**Data for crystals that contain chlorine: calculated formation energy, maximum atomic spin moment and density**

We calculated the formation energy, maximum atomic spin moment and density of 11 crystals that contain chlorine with PBE. The calculations were run in the unnamed plane-wave code, and the results are collected in the table below.

| crystal | structure | formation energy (eV/atom) | max. spin moment of an atom (μB) | density (g/cm³) |
|---|---|---|---|---|
| Na4Li2MnCl8 | I4/mmm | -1.69 | 4.4 | 2.176 |
| CsNiCl3 | P6_3/mmc | -1.26 | 1.5 | 3.505 |
| Sc2Mn2N3Cl3 | P-6m2 | -0.83 | 3.5 | 3.572 |
| Sc2Fe2N3Cl3 | P-6m2 | -0.65 | 3.2 | 3.645 |
| Ba2CuI2Cl4 | I4/mmm | -1.64 | 0.2 | 3.872 |
| Y2Mn2N3Cl3 | P-6m2 | -0.90 | 3.7 | 3.999 |
| VNCl | Cmmm | -0.59 | 0.8 | 4.014 |
| La2Mn2N3Cl3 | P-6m2 | -0.86 | 3.9 | 4.423 |
| Fe3Ni3P4Cl4 | Imm2 | -0.17 | 2.3 | 4.527 |
| Mn2AsCl | P-6m2 | -0.25 | 3.9 | 4.725 |
| Mn2SbCl | P-6m2 | -0.04 | 4.0 | 4.944 |

The formation energy and the density tend to go together here. Where the formation energy is higher, the density is mostly higher as well. Sc2Mn2N3Cl3 and Ba2CuI2Cl4 show an exception. The formation energy is higher for Sc2Mn2N3Cl3 (-0.83 eV/atom, against -1.64 eV/atom for Ba2CuI2Cl4), yet the density of Sc2Mn2N3Cl3 is lower: 3.572 g/cm³ against 3.872 g/cm³.

Comparing Sc2Fe2N3Cl3 with Y2Mn2N3Cl3 gives one more exception: Sc2Fe2N3Cl3 has a higher formation energy, -0.65 eV/atom against -0.90 eV/atom, yet a lower density, 3.645 g/cm³ against 3.999 g/cm³. Among these crystals the formation energy is highest for Mn2SbCl and lowest for Na4Li2MnCl8, with values of -0.04 eV/atom and -1.69 eV/atom. Consider Sc2Mn2N3Cl3 -0.83 eV/atom, Y2Mn2N3Cl3 -0.90 eV/atom, La2Mn2N3Cl3 -0.86 eV/atom. One element moves down its group while the rest stay the same, yet the formation energy goes up at some steps and down at others.